Calculated values of linear thermal expansion coefficient at 300 K, mean nearest-neighbour distance and entropy at 298 K for 16 crystals of space group Pm-3m follow. All runs used PBEsol in VASP 6.6.1.

<table>
<tr><th>crystal</th><th>linear thermal expansion at 300 K (×10⁻⁶/K)</th><th>mean nearest-neighbour distance (Å)</th><th>entropy at 298 K (J/(K·mol of atoms))</th></tr>
<tr><td>Lu3TiH8</td><td>5.7</td><td>1.9927</td><td>13.1</td></tr>
<tr><td>Sc3HfN4</td><td>6.6</td><td>2.2342</td><td>15.8</td></tr>
<tr><td>ZrNb3C4</td><td>5.5</td><td>2.2494</td><td>16.7</td></tr>
<tr><td>CaMg3O4</td><td>13.5</td><td>2.1997</td><td>17.6</td></tr>
<tr><td>YTi3N4</td><td>9.8</td><td>2.1944</td><td>18.4</td></tr>
<tr><td>Hf3NbC4</td><td>5.7</td><td>2.2808</td><td>19.2</td></tr>
<tr><td>Ca3PbF8</td><td>19.7</td><td>2.3864</td><td>26.5</td></tr>
<tr><td>Y4P3S</td><td>9.2</td><td>2.7833</td><td>27.7</td></tr>
<tr><td>Ca3PbS4</td><td>13.8</td><td>2.8586</td><td>32.2</td></tr>
<tr><td>BaSr3S4</td><td>13.4</td><td>3.0403</td><td>35.8</td></tr>
<tr><td>La4SbP3</td><td>10.2</td><td>3.0542</td><td>36.3</td></tr>
<tr><td>La4TeS3</td><td>11.3</td><td>2.9904</td><td>37.5</td></tr>
<tr><td>Na4BrCl3</td><td>38.5</td><td>2.8414</td><td>37.9</td></tr>
<tr><td>Sr3CaTe4</td><td>15.7</td><td>3.2721</td><td>44.8</td></tr>
<tr><td>K8Te3Se</td><td>27.9</td><td>3.4003</td><td>47.3</td></tr>
<tr><td>Ag4BrCl3</td><td>28.6</td><td>2.7537</td><td>49.0</td></tr>
</table>

Where the entropy at 298 K is higher, the mean nearest-neighbour distance is mostly larger as well. Ag4BrCl3 runs against this: its entropy at 298 K is higher than that of BaSr3S4 (49.0 J/(K·mol of atoms) against 35.8 J/(K·mol of atoms)), but its mean nearest-neighbour distance is smaller (2.7537 Å against 3.0403 Å). The mean nearest-neighbour distance ranges from 1.9927 Å for Lu3TiH8 to 3.4003 Å for K8Te3Se.